Calculated volume per atom, formation energy and density of crystals of four elements

For 13 crystals of four elements, the volume per atom, formation energy and density given below were obtained from PBE calculations performed with VASP. The mean atomic mass was obtained from the formula and not from the calculations.

```
crystal	structure	volume per atom (Å³)	formation energy (eV/atom)	density (g/cm³)	mean atomic mass (u)
Cs2CuAsI6	Fm-3m	39.1	-0.8205	4.9	116.6
Mn2CoAgSb2	R3m	19.1	0.0577	7.5	86.7
BeCd2TeSe2	P3m1	27.4	-0.5276	5.3	86.6
KLaRu2Se6	P4/mmm	24.2	-0.5880	5.8	85.4
Zr2Hf2Ni7Ge6	Fmmm	14.7	-0.6058	9.2	81.5
InBSbAs	Pm	23.4	0.2381	5.7	80.6
LaCuAsCl	R3m	34.1	-0.8881	3.8	78.2
LaHfTaO6	P312	14.5	-3.3408	7.5	66.0
CoIrRuSi6	Imm2	14.3	-0.4298	6.7	57.9
Na2ZrWS4	P-6m2	19.0	-1.0120	4.9	56.2
Sr3Nb2SnO9	P4/mmm	13.6	-2.6250	5.8	47.4
Zn2Al3GaO8	Cm	10.4	-2.2951	4.7	29.2
YAlB2N4	Pm	10.6	-0.9035	3.8	24.2
```

In general, a larger volume per atom is accompanied by a higher mean atomic mass. An exception is LaCuAsCl: its volume per atom (34.1 Å³) is larger than that of Mn2CoAgSb2 (19.1 Å³), yet its mean atomic mass (78.2 u) is lower than that of Mn2CoAgSb2 (86.7 u). Of all entries, Cs2CuAsI6 shows the largest volume per atom, 39.1 Å³, and Zn2Al3GaO8 the smallest, 10.4 Å³. For the 3 crystals that contain arsenic, the mean volume per atom amounts to 32.2 Å³. The remaining crystals average 16.8 Å³.

The densities given here may be slightly low, since PBE usually gives volumes somewhat larger than measured. Calculations of this kind do not establish whether all of these crystals can be made, and some of them exist only on paper.